Crystals that contain cadmium compared by effective electron mass and volume per atom

Below are the effective electron mass and volume per atom of 10 crystals that contain cadmium. They come from r2SCAN calculations in the unnamed plane-wave code. The mean atomic mass is not a calculated result. It follows from the formula.

| crystal | structure | electron mass (mₑ) | mean atomic mass (u) | volume per atom (Å³) |
|---|---|---|---|---|
| Mg2ZnCdO4 | Pmm2 | 0.28 | 36.3 | 10.5 |
| Cd5PbS6 | C2/m | 0.27 | 80.1 | 21.3 |
| MgCdSi2P4 | I-4 | 0.39 | 39.6 | 21.0 |
| Ca3Zn2CdSe3S3 | P31m | 0.18 | 58.0 | 27.9 |
| V2MnCdO7 | C2 | 1.96 | 34.7 | 13.2 |
| Mg4Cd5HgTe10 | C222 | 0.14 | 106.8 | 34.7 |
| Mg3ZnCd2Te6 | P31m | 0.14 | 94.1 | 33.4 |
| CdHg2S3 | Cmc2_1 | 0.06 | 101.6 | 25.8 |
| AlGa3Cd4As4S4 | R3m | 0.09 | 69.6 | 23.9 |
| SrCdSn2P4 | I-4 | 0.10 | 70.2 | 28.0 |

The effective electron mass ranges from 0.06 mₑ for CdHg2S3 to 1.96 mₑ for V2MnCdO7. Effective electron mass and mean atomic mass mostly run in opposite directions. A larger effective electron mass usually comes with a lower mean atomic mass. Compare Mg4Cd5HgTe10 with AlGa3Cd4As4S4. The effective electron mass of Mg4Cd5HgTe10 is larger, at 0.14 mₑ against 0.09 mₑ. But its mean atomic mass is higher, at 106.8 u against 69.6 u.